Electron affinity, band gap and mean nearest-neighbour distance of films with (11-20) faces

This section reports calculated electron affinity, band gap and mean nearest-neighbour distance for 16 films with (11-20) faces. All values come from r2SCAN calculations carried out in the unnamed code.

```
crystal             crystal structure    film  electron affinity (eV)  band gap (eV)  mean nearest-neighbour distance (Å)
KBiS2(11-20)                     R-3m  12.3 Å                    2.37            2.2                                2.742
NaSnP(11-20)                   P6_3mc   7.9 Å                    2.61            1.2                                2.643
Al3GaP2N2(11-20)                 P3m1   3.5 Å                    2.99            3.0                                1.975
NaCoO2(11-20)                    R-3m   8.7 Å                    3.13            0.5                                1.974
Zn5Te4Se(11-20)                   R3m   8.5 Å                    3.31            2.2                                2.540
Al2GaIn2P5(11-20)                 R3m   4.0 Å                    3.59            2.4                                2.331
Cd2Hg2Te3Se(11-20)                R3m   4.6 Å                    3.66            1.8                                2.700
ZnSiO3(11-20)                     R-3   9.5 Å                    3.83            3.6                                1.766
Al2In3As5(11-20)                  R3m   8.4 Å                    3.85            1.5                                2.527
AlInP2(11-20)                    P3m1  10.0 Å                    3.86            1.8                                2.392
GaInSbAs(11-20)                   R3m   8.8 Å                    3.90            1.1                                2.569
Pb5Te2Se2S(11-20)                 R3m   6.6 Å                    3.90            0.8                                2.801
Al3SbAs2(11-20)                  P3m1  10.3 Å                    4.37            0.9                                2.475
In3P2N(11-20)                    P3m1   5.9 Å                    4.43            0.8                                2.321
In2PN(11-20)                     P3m1   9.7 Å                    4.73            0.5                                2.225
CuSiAsS(11-20)                    R3m   9.4 Å                    4.81            0.4                                2.211
```

The mean nearest-neighbour distance ranges from 1.766 Å for ZnSiO3(11-20) up to 2.801 Å for Pb5Te2Se2S(11-20). Within this set, knowing the mean nearest-neighbour distance of a crystal says little about its electron affinity.